Lattice parameter c and elastic constant C44 of crystals of space group P4_2/nmc

For 8 crystals of space group P4_2/nmc I calculated the lattice parameter c and elastic constant C44 with rVV10 in the unnamed code. The results are in the table that follows.

| crystal | c (Å) | C44 (GPa) |
|---|---|---|
| SnS2 | 10.76 | 12.83 |
| CuI2 | 12.10 | 9.70 |
| SiS2 | 11.03 | 10.71 |
| HgI2 | 12.28 | 6.35 |
| CdI2 | 12.50 | 8.14 |
| MgI2 | 12.61 | 7.87 |
| ZnI2 | 12.37 | 9.64 |
| GeS2 | 10.88 | 11.23 |

Sorting the table by lattice parameter c puts most crystals in roughly the reverse order by elastic constant C44, so a larger lattice parameter c usually means a lower elastic constant C44. I find that CdI2 and HgI2 break the tendency. CdI2 has the larger lattice parameter c (12.50 Å to 12.28 Å), while its elastic constant C44, 8.14 GPa, is higher than that of HgI2, 6.35 GPa. The elastic constant C44 goes down step by step in ZnI2 9.64 GPa, CdI2 8.14 GPa, HgI2 6.35 GPa, as one element is exchanged for the element below it in the same group. No crystal in the table exceeds SnS2 in elastic constant C44 (12.83 GPa), and none falls below HgI2 (6.35 GPa).